Calculated Debye temperature, shear modulus and density of states near the Fermi level of crystals that contain copper

In the table, 9 crystals that contain copper are given with their Debye temperature, shear modulus and density of states near the Fermi level, which were obtained from r2SCAN calculations in the unnamed plane-wave code.

| crystal | structure | elastic Debye temperature (K) | shear modulus (GPa) | DOS within 0.2 eV of the Fermi level (states/eV per atom) |
|---|---|---|---|---|
| Cd3Cu | Cu3Au type | 168.42 | 15.8 | 0.3 |
| Cu2SiTe3 | Imm2 | 246.06 | 27.5 | 0.1 |
| Cu4W | I4/m | 255.35 | 36.0 | 0.6 |
| NaCu2 | cubic Laves | 346.25 | 36.6 | 0.3 |
| MgCu2 | P6/mmm | 359.95 | 40.6 | 0.3 |
| AlCuAgIr | P3m1 | 333.60 | 66.8 | 0.4 |
| ZrCuN2 | P3m1 | 480.75 | 68.7 | 0.9 |
| AlCuRh2 | Pmm2 | 428.89 | 86.1 | 0.5 |
| NiCuRu | P3m1 | 449.72 | 98.4 | 1.1 |

When the crystals are compared by density of states near the Fermi level, those with the higher values are mostly found to have a higher shear modulus too. An exception is found for Cu4W and MgCu2: the density of states near the Fermi level of Cu4W is higher (0.6 states/eV per atom against 0.3 states/eV per atom), yet its shear modulus is lower (36.0 GPa against 40.6 GPa). For NiCuRu, a density of states near the Fermi level of 1.1 states/eV per atom is calculated, which is the highest in the table. The lowest density of states near the Fermi level is that of Cu2SiTe3, 0.1 states/eV per atom.